The table lists 8 elemental crystals with their density and volume per atom. All values come from PBEsol calculations run in VASP 6.6.1.

```
crystal	structure	density (g/cm³)	volume per atom (Å³)
Pt	P-3m1	21.51	15.06
Hg	P6_3/mmc	14.03	23.74
Tl	I4/mmm	11.98	28.33
Mn	R-3m	8.80	10.37
Tb	hcp	8.69	30.37
Pr	bcc	5.27	44.39
Y	Pm-3m	4.49	32.90
Ca	P3_121	1.65	40.24
```

Pt has the highest density here, 21.51 g/cm³. Ca has the lowest, 1.65 g/cm³. Put the volume per atom next to the density. Where the volume per atom is larger, the density is mostly lower. Hg and Mn break the pattern. The volume per atom of Hg is larger: 23.74 Å³ against 10.37 Å³. But its density is higher: 14.03 g/cm³ against 8.80 g/cm³. Here Hg beats Mn in density. Its volume per atom is larger, so that cannot be it. Its atoms are heavier, at 200.6 u on average against 54.9 u. Since density is mean atomic mass over volume per atom, that settles it.